## Longitudinal speed of sound, transverse speed of sound and Poisson's ratio of crystals of four elements

For 13 crystals of four elements, the longitudinal speed of sound, transverse speed of sound and Poisson's ratio are given in the following table. The values were obtained from calculations with MACE-MPA-0 in MACE. The column of mean atomic mass was not produced by the calculations. It is simply worked out from the formula.

```
crystal              mean atomic mass (u)  longitudinal speed of sound (km/s)  transverse speed of sound (km/s)  Poisson's ratio
ScCrAu2O4 (P-3m1)                      69                               4.711                               2.3           0.3396
ZrHf2TaO8 (Pmm2)                       63                               5.448                               2.1           0.4130
ZnAlGaSe4 (I-4)                        68                               4.044                               2.3           0.2574
Ta4InTe4Se4 (F-43m)                   128                               3.095                               1.5           0.3565
Zr2Ni2SiGe (Pmn2_1)                    67                               6.054                               3.4           0.2782
MgZnCu2O4 (Pmmm)                       35                               6.267                               2.8           0.3721
YScAlN3 (P2/m)                         34                               8.217                               4.8           0.2466
NbWSi2Ge2 (Amm2)                       80                               6.375                               3.9           0.2112
ZrHfGe2O8 (Pm)                         45                               4.839                               2.6           0.2925
BaTiAl2O6 (P4/mmm)                     34                               7.311                               3.9           0.2954
CoNi2RuGe4 (Pm)                        71                               5.069                               2.7           0.3116
HfSi2GeO8 (Immm)                       36                               8.197                               4.7           0.2527
MgZn2CuO4 (Pm)                         35                               5.878                               2.6           0.3789
```

It can be seen that transverse speed of sound and longitudinal speed of sound mostly rise together: the crystals with a higher transverse speed of sound usually have a higher longitudinal speed of sound. Not all crystals follow the trend, as ZrHfGe2O8 and ZrHf2TaO8 show. The transverse speed of sound is higher for ZrHfGe2O8 (2.6 km/s versus 2.1 km/s), but the longitudinal speed of sound of ZrHfGe2O8, 4.839 km/s, is lower than that of ZrHf2TaO8, 5.448 km/s. The lowest longitudinal speed of sound in this set, 3.095 km/s, belongs to Ta4InTe4Se4, and the highest longitudinal speed of sound, 8.217 km/s, belongs to YScAlN3. The 3 crystals that contain silicon have a mean longitudinal speed of sound of 6.875 km/s. For the others, a mean of 5.488 km/s is found.